### Mean nearest-neighbour distance and density of crystals of three elements

Below are 8 crystals of three elements with their mean nearest-neighbour distance and density. All values were calculated with PBE using VASP 6.6.1.

```
crystal             mean nearest-neighbour distance (Å)  density (g/cm³)
Mg2PCl (R3m)                                       2.47              1.8
K5BrCl4 (R-3m)                                     3.21              2.1
ScFeO3 (R3c)                                       1.97              4.4
PbSnS3 (R3m)                                       2.64              5.0
CaNi2P2 (I4/mmm)                                   2.43              5.1
Co4PdSi10 (I4/mmm)                                 2.32              5.1
Ag2BrCl (R-3m)                                     2.85              5.9
ZnCo2Te4 (spinel)                                  2.59              7.0
```

The data show no evident relation between the density and the mean nearest-neighbour distance. Of all the entries, K5BrCl4 has the largest mean nearest-neighbour distance, at 3.21 Å. The smallest mean nearest-neighbour distance, 1.97 Å, is found for ScFeO3.